### Calculated elastic constant C44, formation energy and bulk modulus of crystals of four elements

The table below lists the elastic constant C44, formation energy and bulk modulus of 14 crystals of four elements, as calculated with PET-OMat-S in UPET.

| crystal | structure | C44 (GPa) | formation energy (eV/atom) | bulk modulus (GPa) |
|---|---|---|---|---|
| HfTaNb2C4 | R3m | 200 | −0.70 | 275 |
| Zn4TeSeS2 | P-4m2 | 36 | −0.67 | 57 |
| La2CuRuSb4 | P-4m2 | 14 | −0.63 | 64 |
| Li2CrCoP2 | P-4m2 | 33 | −0.62 | 61 |
| ScTaInC | P-6m2 | 62 | −0.56 | 116 |
| Zn4Hg2SeS5 | P3m1 | 18 | −0.55 | 58 |
| MnZnCo4S8 | F-43m | 56 | −0.49 | 89 |
| TaCr2WN2 | P4mm | 110 | −0.47 | 305 |
| ZrHfAl4C5 | R3m | 128 | −0.44 | 184 |
| CoNi2RuSi8 | P4/mmm | 64 | −0.39 | 159 |
| SrAg2BiP | I4mm | 17 | −0.34 | 48 |
| Zr3Nb3SnSb | R3 | 39 | −0.27 | 112 |
| TiTa2NbCo8 | P3m1 | 71 | −0.23 | 200 |
| Cd3CoAgRu3 | P4mm | 47 | 0.34 | 103 |

Of the crystals in the table, TaCr2WN2 has the highest bulk modulus, at 305 GPa, and SrAg2BiP has the lowest, at 48 GPa. As a rule, though not without exceptions, the crystals with the higher bulk modulus are also those with the higher elastic constant C44. This does not hold for La2CuRuSb4 and Zn4TeSeS2. The bulk modulus is 64 GPa for La2CuRuSb4 and 57 GPa for Zn4TeSeS2, whereas the elastic constant C44 is 14 GPa for La2CuRuSb4 and 36 GPa for Zn4TeSeS2, so that the elastic constant C44 of La2CuRuSb4 is lower. For the 4 crystals in the table that contain tantalum, the mean bulk modulus amounts to 224 GPa. The remaining crystals average 94 GPa.